The table lists 10 point defects in crystals that contain aluminium with their maximum shift of a host atom and maximum gap near the Fermi level. All values come from PBE calculations run in the unnamed code.

```
crystal     crystal structure                                               defect  max. shift of a host atom (Å)  max. gap near the Fermi level (eV)
Al2CuAuO4               P-6m2  O vacancy (next to 3 Al and 1 Cu), cell of 31 atoms                           0.36                               1.121
AlCuSiSe4                 I-4                  Se-on-Si antisite, cell of 35 atoms                           0.29                               0.929
ZnAlInO4                  R3m                  In-on-Al antisite, cell of 49 atoms                           0.23                               1.632
Al5HO8                 P6_3mc            O vacancy (site 4 of 4), cell of 27 atoms                           0.19                               3.581
LuAl2GaO6                  R3           Al vacancy (site 2 of 2), cell of 39 atoms                           0.30                               3.571
Mg2Al3InO8                 Cm            O vacancy (site 7 of 8), cell of 55 atoms                           0.05                               1.859
AlGaIn2N4                 I-4                     O interstitial, cell of 33 atoms                           0.64                               0.672
InAlN2                  I-42d                          N vacancy, cell of 31 atoms                           0.21                               1.475
ScAlN2                 Pmn2_1                         Sc vacancy, cell of 31 atoms                           0.27                               2.017
AlGa3B2P6                  Cm           Ga vacancy (site 1 of 2), cell of 35 atoms                           0.60                               0.599
```

Now compare the maximum shift of a host atom with the maximum gap near the Fermi level. Crystals whose maximum shift of a host atom is larger mostly have a smaller maximum gap near the Fermi level. This is a tendency, not a strict rule. The Al vacancy in LuAl2GaO6 and the N vacancy in InAlN2 break the pattern. The maximum shift of a host atom of the Al vacancy in LuAl2GaO6 is larger: 0.30 Å against 0.21 Å. But its maximum gap near the Fermi level is larger: 3.571 eV against 1.475 eV. Now split the table. 5 crystals contain oxygen. Their mean maximum gap near the Fermi level is 2.353 eV. The others average 1.138 eV.